Using the unnamed code with PBEsol, we obtained the defect formation energy, maximum shift of a host atom and density of states near the Fermi level of 9 point defects in crystals that contain indium, listed below.

\begin{tabular}{lrrrrr}
\hline
crystal & crystal structure & defect & defect formation energy (eV) & max. shift of a host atom (Å) & DOS within 0.4 eV of the Fermi level (states/eV per atom) \\
\hline
In3Cu8Ag & R3m & Cu vacancy (site 2 of 4), cell of 35 atoms & 1.0 & 0.1 & 0.38 \\
RbIn2Au4 & I4/mcm & Au-on-In antisite, cell of 28 atoms & 0.6 & 0.1 & 0.30 \\
MnInO3 & P6\_3/mmc & O vacancy (4-fold site), cell of 29 atoms & 4.3 & 0.1 & 0.19 \\
Ca2In8Ag & P4/mmm & In vacancy (site 1 of 3), cell of 32 atoms & 0.8 & 0.1 & 0.42 \\
InBP2 & R3m & P-on-In antisite, cell of 28 atoms & -0.6 & 0.2 & 0.07 \\
In2Ni9Sb & P4/mmm & In-on-Ni antisite (site 4 of 4), cell of 48 atoms & 0.8 & 0.2 & 0.92 \\
In5CuSe8 & F-43m & Cu-on-Se antisite (next to 1 Cu and 3 In), cell of 28 atoms & 2.9 & 0.3 & 0.19 \\
Ga4In2Sb5As & Pm & Ga vacancy (site 2 of 4), cell of 23 atoms & 2.1 & 0.4 & 0.32 \\
In7Sb2As5 & Immm & As interstitial, cell of 29 atoms & 0.7 & 2.3 & 0.40 \\
\hline
\end{tabular}

In this set, the defect formation energy spans −0.6 eV (the P-on-In antisite in InBP2) to 4.3 eV (the O vacancy in MnInO3). Across these crystals, the density of states near the Fermi level gives little guide to the defect formation energy.

We consider neutral defects only, and their energies assume atoms are exchanged with the pure elements.